The table below gives the band gaps of 10 crystals of two elements, as calculated with r2SCAN in VASP. The crystal structures had previously been relaxed with PBE+D3(BJ), and these calculations were made on the relaxed structures. The column of mean atomic mass is derived from the chemical formulae rather than from the calculations.

```
crystal            mean atomic mass (u)  band gap (eV)
VCl3 (R-3)                           39           0.50
InTe (NiAs type)                    121           0.00
Sb2Te3 (C2/m)                       125           0.19
BiI3 (P-31m)                        147           2.51
SnS2 (CdI2 type)                     61           1.54
GeS2 (Pa-3)                          46           0.00
MoS2 (P6_3/mmc)                      53           0.88
HgO (P3_221)                        108           1.64
TaS2 (CdI2 type)                     82           0.00
TiSe2 (CdI2 type)                    69           0.00
```

Comparison of the mean atomic mass with the band gap reveals no consistent tendency in either direction.